For 12 sheets that contain hafnium I computed layer spacing, mean nearest-neighbour distance and energy above the bulk at the MACE-MPA-0+D3(BJ) level in MACE 0.3.16. The table gives the values.

| crystal | form | layer spacing (Å) | mean nearest-neighbour distance (Å) | energy above the bulk (J/m²) |
|---|---|---|---|---|
| ZrHf3Se8 | 2 layers | 6.0608 | 2.672 | 0.465 |
| Zr3HfSe8 | 2 layers | 6.0559 | 2.678 | 0.443 |
| HfSe2 | 3 layers | 6.0432 | 2.670 | 0.485 |
| HfSn2Se6 | 2 layers | 5.9658 | 2.695 | 0.376 |
| Hf2Se3S | 2 layers | 5.9613 | 2.598 | 0.468 |
| ZrHfSe2S2 | 2 layers | 5.9044 | 2.586 | 0.457 |
| HfSeS | 5 layers | 5.8959 | 2.576 | 0.442 |
| Hf4Se3S5 | 2 layers | 5.8515 | 2.560 | 0.432 |
| ZrHfS4 | 4 layers | 5.7552 | 2.539 | 0.408 |
| ZrHf2Ti2S10 | 2 layers | 5.7037 | 2.461 | 0.410 |
| HfSn3S8 | 3 layers | 5.6909 | 2.562 | 0.406 |
| HfS2 | 2 layers | 5.6529 | 2.538 | 0.364 |

I find the largest mean nearest-neighbour distance for HfSn2Se6 (2.695 Å) and the smallest for ZrHf2Ti2S10 (2.461 Å). Crystals with a larger layer spacing mostly have a larger mean nearest-neighbour distance as well.

ZrHf3Se8 and HfSn2Se6 are an exception. ZrHf3Se8 has the larger layer spacing (6.0608 Å against 5.9658 Å). Yet its mean nearest-neighbour distance is smaller, at 2.672 Å against 2.695 Å. I record a further deviation for ZrHfS4 relative to HfSn3S8: the layer spacing of ZrHfS4 (5.7552 Å) is larger than that of HfSn3S8 (5.6909 Å), whereas the mean nearest-neighbour distance of ZrHfS4 (2.539 Å) is smaller than that of HfSn3S8 (2.562 Å).